## Calculated band gaps of crystals of space group P4/mmm that contain oxygen

Here we look at 9 crystals of space group P4/mmm that contain oxygen. Their band gaps, given in the table, come from calculations with WC carried out in FLEUR MaX-R8.1. We start from structures that had already been relaxed with PBE. Unlike the other columns, the mean atomic mass needs no calculation of this kind, since it follows from the formula. As a rule, WC gives band gaps that are smaller than those found by measurement.

```
crystal     mean atomic mass (u)  band gap (eV)
Mg3ZnO4                     25.3          2.420
ZrTiPb2O6                   64.9          1.663
Ca2ZrTiO6                   31.5          1.592
CaSn2PbO6                   58.1          1.127
TiPbSO2                     63.8          0.219
TiPbTeO2                    82.9          0.000
Ba3Ti2TaO9                  55.5          0.000
Ba2SnPbO6                   69.7          0.000
TiPbSeO2                    73.2          0.000
```

If we order the crystals by band gap, the mean atomic mass mostly decreases along the list, so a larger band gap tends to come with a lower mean atomic mass. One exception is ZrTiPb2O6 compared with Ba3Ti2TaO9. Its band gap of 1.663 eV exceeds the 0.000 eV of Ba3Ti2TaO9, while its mean atomic mass of 64.9 u is higher than the 55.5 u of Ba3Ti2TaO9. If we split the table, the 6 crystals that contain lead come to a mean band gap of 0.502 eV, and the remaining ones to 1.337 eV.